**Zirconium-doped crystals that contain nitrogen: density of states near the Fermi level, change in volume per atom, substitution energy and distance to the site's neighbours**

The table below gathers 16 zirconium-doped crystals that contain nitrogen and gives their density of states near the Fermi level, change in volume per atom, substitution energy and distance to the site's neighbours, all calculated with PBEsol in the unnamed code.

```
crystal	crystal structure	defect	DOS within 0.4 eV of the Fermi level (states/eV per atom)	change in volume (%)	substitution energy (eV)	mean distance to neighbours (Å)
Ti2InN	P6_3/mmc	Zr-doped, cell of 32 atoms	0.52	1.5	0.27	2.20
WN	WC type	Zr-doped, cell of 36 atoms	0.49	0.9	-3.40	2.23
Ti2N	I4_1/amd	Zr-doped, cell of 30 atoms	0.47	1.6	0.42	2.18
MoN	P6_3mc	Zr-doped, cell of 32 atoms	0.45	1.1	-1.73	2.22
WMo3N4	Cm	Zr-doped, cell of 32 atoms	0.42	1.1	-2.14	2.23
HfTi3N4	Cmmm	Zr-doped, cell of 32 atoms	0.40	1.6	0.16	2.21
HfMoCN	P3m1	Zr-doped, cell of 36 atoms	0.37	0.2	0.03	2.32
Hf2InN	P6_3/mmc	Zr-doped, cell of 32 atoms	0.35	0.2	-0.19	2.27
HfTi2CN2	Imm2	Zr-doped, cell of 30 atoms	0.33	1.8	0.12	2.23
HfNbCN	R3m	Zr-doped, cell of 28 atoms	0.30	1.0	-1.03	2.26
Hf3Ti3C2N4	Cm	Zr-doped, cell of 36 atoms	0.30	1.3	-0.05	2.24
HfTaCN	Cm	Zr-doped, cell of 24 atoms	0.26	0.3	0.02	2.28
Hf4TiC2N3	R3m	Zr-doped, cell of 30 atoms	0.25	0.3	0.19	2.31
NbN	WC type	Zr-doped, cell of 36 atoms	0.23	0.6	-0.28	2.26
NbWCN	Pmm2	Zr-doped, −4.5% biaxial strain in the (010) plane, cell of 32 atoms	0.20	1.1	-0.51	2.21
YNbN2	P6_3/mmc	Zr-doped, cell of 32 atoms	0.13	1.0	-0.76	2.27
```

The distance to the site's neighbours spans a range from 2.18 Å for Zr-doped Ti2N up to 2.32 Å for Zr-doped HfMoCN. In most cases, the crystals with the larger change in volume per atom turn out to be the ones with the smaller distance to the site's neighbours. Zr-doped HfTi2CN2 and Zr-doped NbWCN go against the tendency: Zr-doped HfTi2CN2 has the larger change in volume per atom of the two (1.8 % against 1.1 %), while its distance to the site's neighbours is larger (2.23 Å against 2.21 Å). Another counterexample comes from Zr-doped Hf3Ti3C2N4 and Zr-doped WN. Although Zr-doped Hf3Ti3C2N4 has a larger change in volume per atom (1.3 % versus 0.9 %), its distance to the site's neighbours is larger than that of Zr-doped WN, at 2.24 Å against 2.23 Å. Averaged over the 8 crystals that contain hafnium, the distance to the site's neighbours comes to 2.27 Å. The remaining crystals average 2.23 Å. The defects considered here are neutral, and their energies refer to atoms exchanged with the pure elements.